Computed values of formation energy and volume per atom for crystals that contain indium

The table below lists the formation energy and volume per atom of 19 crystals that contain indium, as calculated with optPBE-vdW in VASP 6.6.1.

```
crystal              formation energy (eV/atom)  volume per atom (Å³)
Sc2InCu3O6 (C2/m)                        -2.142                13.582
InAgO2 (R-3m)                            -1.209                15.433
LaInAu2O4 (C2/m)                         -1.718                17.728
Al5InP6 (C222)                           -0.641                21.810
In2Cu2TeS3 (C2)                          -0.485                24.341
In4Cu4Se5S3 (Imm2)                       -0.485                24.445
Al5InAs6 (C222)                          -0.496                24.639
InCuTeS (Cc)                             -0.405                26.600
Ga3InTe2S4 (Cm)                          -0.626                28.215
ZnInPTe (R3m)                            -0.342                28.300
In2Cu2Te3S (C2)                          -0.326                29.136
GaInTeS2 (Cc)                            -0.598                29.709
ZnInAsTe (R3m)                           -0.336                30.086
GaIn3Te2S4 (Cm)                          -0.571                31.195
Al5InSb6 (C222)                          -0.206                31.453
InCuTe2 (I-42d)                          -0.260                31.796
In2TeS2 (I4_1md)                         -0.543                32.687
In3AgAs2Te2 (P-4m2)                      -0.230                32.695
ZnInSbTe (R3m)                           -0.250                33.702
```

On the whole, a higher formation energy is accompanied by a larger volume per atom, though some exceptions occur. An exception to this is found in In2Cu2Te3S and In2TeS2. The formation energy of In2Cu2Te3S is higher (-0.326 eV/atom against -0.543 eV/atom), yet its volume per atom is smaller, at 29.136 Å³ compared with 32.687 Å³. The 3 crystals that contain oxygen have a mean formation energy of -1.690 eV/atom, whereas the mean for the others is -0.425 eV/atom. The highest formation energy in the table is found for Al5InSb6, at -0.206 eV/atom, and the lowest formation energy for Sc2InCu3O6, at -2.142 eV/atom. For ZnInPTe -0.342 eV/atom, ZnInAsTe -0.336 eV/atom, ZnInSbTe -0.250 eV/atom, the formation energy is seen to rise with each step down the group of the element that is varied.